Point defects in crystals that contain nitrogen: substitution energy, maximum gap near the Fermi level and change in volume per atom

Please find below the substitution energy, maximum gap near the Fermi level and change in volume per atom of 10 point defects in crystals that contain nitrogen, which I calculated with PBEsol in VASP 6.6.1.

| crystal | crystal structure | defect | substitution energy (eV) | max. gap near the Fermi level (eV) | change in volume (%) |
|---|---|---|---|---|---|
| SrHfC3N6 | R3 | Sc-doped, cell of 44 atoms | 1.6 | 3.09 | -3.3 |
| NaNO3 | R-3c | Li-doped, cell of 40 atoms | -0.1 | 2.99 | -3.1 |
| Al2GaIn2N5 | R3m | Mg-doped, cell of 30 atoms | -0.5 | 1.03 | -1.7 |
| BN | wurtzite | C-doped, cell of 48 atoms | 4.7 | 4.57 | 0.6 |
| Al2GaN3 | Cmc2_1 | C-doped, cell of 36 atoms | 4.6 | 2.76 | 0.9 |
| AlGa5N6 | Cm | O-doped, cell of 36 atoms | -0.6 | 1.93 | 1.2 |
| Al2Ga3InN6 | P3m1 | Cd-doped, cell of 48 atoms | 3.5 | 1.14 | 1.2 |
| Hf3Ge3N8 | R3 | C-doped, cell of 28 atoms | 2.3 | 0.77 | 1.4 |
| Sc3InN4 | P4/mmm | Pb-doped, cell of 32 atoms | 2.2 | 0.27 | 1.6 |
| AlGa2N3 | P3m1 | S-doped, +4.5% biaxial strain in the (0001) plane, cell of 24 atoms | 1.5 | 1.34 | 2.4 |

In the table, S-doped AlGa2N3 has the largest change in volume per atom and Sc-doped SrHfC3N6 the smallest change in volume per atom, with values of 2.4 % and -3.3 % respectively. The maximum gap near the Fermi level and the change in volume per atom tend to move in opposite directions: crystals with a larger maximum gap near the Fermi level mostly show a smaller change in volume per atom. This does not hold for O-doped AlGa5N6 and Mg-doped Al2GaIn2N5. The maximum gap near the Fermi level of O-doped AlGa5N6 is larger, at 1.93 eV against 1.03 eV, but its change in volume per atom is larger, at 1.2 % against -1.7 %.